# Elastic constant C44 and transverse speed of sound of crystals of space group P-4m2

This table covers elastic constant C44 and transverse speed of sound for 8 crystals of space group P-4m2. The numbers come from calculations. They were run in SIESTA 5.4.2 with LDA.

| crystal | C44 (GPa) | transverse speed of sound (km/s) |
|---|---|---|
| LiAgGeN2 | 38.37 | 3.0 |
| Ge3Pb | 37.20 | 2.1 |
| CdCoO2 | 9.16 | 1.3 |
| LiAgSnN2 | 28.98 | 2.7 |
| GaBP2 | 104.36 | 4.8 |
| MgCdSe2 | 21.30 | 1.8 |
| Si2GeSn | 57.09 | 3.3 |
| LiAgPbN2 | 30.29 | 2.1 |

Compare the transverse speed of sound with the elastic constant C44. Crystals with a higher transverse speed of sound mostly have a higher elastic constant C44 too. This is a tendency, not a rule. Not every pair fits. LiAgSnN2 has the higher transverse speed of sound, 2.7 km/s compared with 2.1 km/s for Ge3Pb. Its elastic constant C44, 28.98 GPa, is lower than the 37.20 GPa of Ge3Pb. Consider LiAgGeN2 3.0 km/s, LiAgSnN2 2.7 km/s, LiAgPbN2 2.1 km/s. One element is replaced by the next in its group. The transverse speed of sound goes down each time. GaBP2 has the highest transverse speed of sound in the table, at 4.8 km/s. CdCoO2 has the lowest, at 1.3 km/s.